This table collects calculated minimum direct gaps for 7 crystals that contain oxygen. The calculations were carried out in SIESTA with PBE. The geometries come from an earlier relaxation with PBEsol. It should be said that the mean atomic mass is taken from the formula and is not an output of the calculations.

| crystal | structure | minimum direct gap (eV) | mean atomic mass (u) |
|---|---|---|---|
| Zr2N2O | C2/m | 2.0 | 45 |
| HfTiSn2O6 | Fm-3m | 1.8 | 56 |
| LuYO3 | P6_3/mmc | 3.2 | 62 |
| MgZnO2 | Cmmm | 2.1 | 30 |
| La2TiZnO6 | Fm-3m | 2.8 | 49 |
| Cd2SnO4 | spinel | 0.3 | 58 |
| SrSc2HfO6 | R32 | 3.0 | 45 |

LuYO3 comes out with the largest minimum direct gap in the table, 3.2 eV, whilst Cd2SnO4 has the smallest minimum direct gap, 0.3 eV. Knowing the minimum direct gap of a crystal in this table does not say much about its mean atomic mass.